### Calculated effective hole mass, effective electron mass and band gap for crystals of three elements

Listed below are 7 crystals of three elements together with their effective hole mass, effective electron mass and band gap. The values come from TPSS calculations performed in VASP 6.6.1. Structural relaxation was carried out beforehand with r2SCAN+rVV10, and the resulting structures were used without further change. The mean atomic mass is not a calculated result but follows directly from the chemical formula.

\begin{tabular}{lrrrr}
\hline
crystal & hole mass (mₑ) & electron mass (mₑ) & mean atomic mass (u) & band gap (eV) \\
\hline
B3SbN2 (R32) & 1.5 & 0.86 & 30.37 & 0.433 \\
ScBN2 (Pmm2) & 1.1 & 0.53 & 20.95 & 0.401 \\
InB2N3 (Cmcm) & 0.6 & 0.43 & 29.74 & 0.772 \\
AlBN2 (Pmm2) & 1.7 & 0.47 & 16.45 & 2.735 \\
B3AsN2 (R32) & 1.0 & 0.85 & 22.56 & 1.094 \\
GaB2N3 (Cmcm) & 0.8 & 0.52 & 22.23 & 2.533 \\
B3PN2 (R32) & 0.9 & 1.13 & 15.24 & 1.772 \\
\hline
\end{tabular}

The effective hole mass and the effective electron mass appear to be unrelated for the crystals considered here. Replacing one element by the next one down its group does not change the effective electron mass in a single direction: B3PN2 1.13 mₑ, B3AsN2 0.85 mₑ, B3SbN2 0.86 mₑ. The effective electron mass is largest for B3PN2 and smallest for InB2N3, with values of 1.13 mₑ and 0.43 mₑ respectively.